The table gives band gap and density for 20 crystals of space group Cm, calculated with LDA in SIESTA.

\begin{tabular}{lrr}
\hline
crystal & band gap (eV) & density (g/cm³) \\
\hline
Al4B3P7 & 0.69 & 2.63 \\
AlB3N4 & 4.41 & 3.49 \\
Al2Ga2InP5 & 1.40 & 3.66 \\
Mg3SnO4 & 2.07 & 4.04 \\
AlGaIn4P6 & 1.06 & 4.40 \\
Si3Ge3Sn2 & 0.00 & 4.63 \\
Zn4TeS3 & 0.99 & 4.78 \\
ScTaNbAlO8 & 3.24 & 5.28 \\
In4SbAs3 & 0.00 & 5.72 \\
Ge3SnTe4 & 0.34 & 6.39 \\
TaMoS4 & 0.00 & 6.55 \\
Ta3NbO10 & 1.72 & 7.02 \\
VWMo2SeO7 & 0.00 & 7.05 \\
Al5Ru3Mo3 & 0.00 & 7.70 \\
NbW3TeSe4S3 & 0.00 & 8.30 \\
ReMoTe4 & 0.00 & 8.83 \\
TaNbW2TeSe7 & 0.00 & 8.87 \\
InAuSn & 0.00 & 10.48 \\
Ta2NbWO6 & 0.00 & 11.21 \\
HfTa2NbC4 & 0.00 & 12.80 \\
\hline
\end{tabular}

At the top of the range in density stands HfTa2NbC4, with 12.80 g/cm³. At the bottom stands Al4B3P7, with 2.63 g/cm³. Broadly, as the density rises here, the band gap falls. ScTaNbAlO8 and Al4B3P7 are an exception. The density of ScTaNbAlO8, 5.28 g/cm³, exceeds that of Al4B3P7, 2.63 g/cm³, yet the band gap of ScTaNbAlO8 is larger: 3.24 eV against 0.69 eV. Densities calculated with LDA are usually slightly too high, because the volumes are slightly too small.